The table below lists the minimum direct gap and ionisation energy of 7 films with (001) faces, calculated with PBEsol in Quantum ESPRESSO.

```
crystal       crystal structure                     film  minimum direct gap (eV)  ionisation energy (eV)
SiGe(001)                  Pmma         22.2 Å, H-capped                      0.6                     4.5
Ge(001)                 diamond         12.8 Å, H-capped                      0.9                     4.6
Sn(001)                 diamond          8.2 Å, H-capped                      0.9                     5.0
AgCl(001)                     –  11 Å, Ag at the surface                      2.2                     5.5
TiO2(001)                  Pnma                   13.5 Å                      2.8                     6.6
Hf3SnO8(001)               Immm                   10.2 Å                      1.9                     7.0
PbO2(001)                rutile                    3.4 Å                      1.2                     7.8
```

The minimum direct gap is largest for TiO2(001), where it reaches 2.8 eV, and smallest for SiGe(001), where it comes to 0.6 eV. On the whole, crystals with a higher ionisation energy also tend to have a larger minimum direct gap, although the trend is not without exceptions. Looking closely, PbO2(001) and AgCl(001) do not fit the pattern. The ionisation energy is 7.8 eV for PbO2(001) and 5.5 eV for AgCl(001), while the minimum direct gap is 1.2 eV for PbO2(001) and 2.2 eV for AgCl(001), so the minimum direct gap of PbO2(001) is smaller.